Listed below are the band gap, volume per atom and transverse speed of sound of 15 crystals that contain barium. All values were calculated at the AM05 level, with SIESTA 5.4.2 used throughout.

| crystal | band gap (eV) | volume per atom (Å³) | transverse speed of sound (km/s) |
|---|---|---|---|
| BaClF (P4/nmm) | 5.81 | 23.44 | 2.117 |
| Ba2TaAlO6 (Fm-3m) | 3.56 | 12.66 | 3.799 |
| Ba2ZrHfO6 (P4/mmm) | 3.17 | 14.57 | 3.751 |
| Ba2NbAlO6 (Fm-3m) | 2.97 | 12.61 | 4.165 |
| BaSnO3 (R-3) | 2.64 | 16.48 | 2.454 |
| BaTiO3 (R3m) | 2.33 | 12.89 | 3.362 |
| BaMg2Sb2 (P-3m1) | 1.13 | 31.99 | 2.417 |
| Ba2ScTaO6 (P4/mmm) | 0.98 | 13.86 | 3.823 |
| BaMg2Bi2 (P-3m1) | 0.58 | 33.82 | 1.945 |
| BaYO3 (Imma) | 0.00 | 16.66 | 2.698 |
| BaNbO3 (cubic perovskite) | 0.00 | 13.65 | 3.879 |
| Ba3GeO (Pm-3m) | 0.00 | 30.65 | 2.226 |
| Ba6GeSnO2 (Fm-3m) | 0.00 | 31.39 | 2.231 |
| BaSr2Nb3O9 (P-3m1) | 0.00 | 13.21 | 3.945 |
| Ba3SnO (Pm-3m) | 0.00 | 32.09 | 2.230 |

The transverse speed of sound ranges from 1.945 km/s for BaMg2Bi2 to 4.165 km/s for Ba2NbAlO6. Crystals with a higher transverse speed of sound tend to have a smaller volume per atom. A departure from this tendency is seen for BaMg2Sb2 and BaClF. Although the transverse speed of sound of BaMg2Sb2 (2.417 km/s) is higher than that of BaClF (2.117 km/s), its volume per atom is larger, at 31.99 Å³ against 23.44 Å³. For the 3 entries that contain niobium, the transverse speed of sound averages 3.996 km/s. The remaining entries average 2.754 km/s.